Calculations with r2SCAN, run in GPAW, provide the defect formation energy and density of states near the Fermi level of the 16 point defects in crystals that contain hafnium below.

```
crystal     crystal structure                                                        defect  defect formation energy (eV)  DOS within 0.4 eV of the Fermi level (states/eV per atom)
HfMo2             cubic Laves                                  Hf vacancy, cell of 23 atoms                          5.31                                                      0.766
Hf4CN3                   R-3m            Hf vacancy (next to 3 C and 3 N), cell of 31 atoms                          4.47                                                      0.227
Hf2PtIrSi2             Pmc2_1                             Si interstitial, cell of 25 atoms                          4.42                                                      0.304
ZrHfN2                  P-6m2                                  Hf vacancy, cell of 35 atoms                          3.82                                                      0.252
ZrHfTiN3                 P3m1                                  Ti vacancy, cell of 23 atoms                          2.90                                                      0.286
HfAl2                P6_3/mmc                           Al-on-Hf antisite, cell of 36 atoms                          2.90                                                      0.359
MgHfB4                   Pmmm                     B vacancy (site 1 of 2), cell of 23 atoms                          2.88                                                      0.217
Hf2TaNbN4                P3m1                    Hf vacancy (site 2 of 2), cell of 31 atoms                          2.49                                                      0.284
HfPtSi2                Pmc2_1                           Si-on-Pt antisite, cell of 32 atoms                          2.24                                                      0.448
Zr2HfCN2                 P3m1                              H interstitial, cell of 25 atoms                          1.54                                                      0.280
HfTaCN                    R3m                             C-on-N antisite, cell of 28 atoms                          1.04                                                      0.263
Hf3TaSi8                 C222  Ta-on-Hf antisite (next to 4 Hf and 10 Si), cell of 24 atoms                          0.23                                                      0.232
ZrHf2CN2                P-3m1                           Zr-on-Hf antisite, cell of 24 atoms                          0.04                                                      0.274
HfTiSi4                  F222                           Ti-on-Hf antisite, cell of 36 atoms                         -0.23                                                      0.334
HfZn2             cubic Laves                           Zn-on-Hf antisite, cell of 24 atoms                         -0.34                                                      0.659
ZrHfMo2Si2             Pmc2_1                              O interstitial, cell of 25 atoms                         -2.52                                                      0.420
```

The table places the Hf vacancy in HfMo2 at the top in defect formation energy with 5.31 eV and the O interstitial in ZrHfMo2Si2 at the bottom with -2.52 eV. Knowing the defect formation energy of a crystal here says little about its density of states near the Fermi level.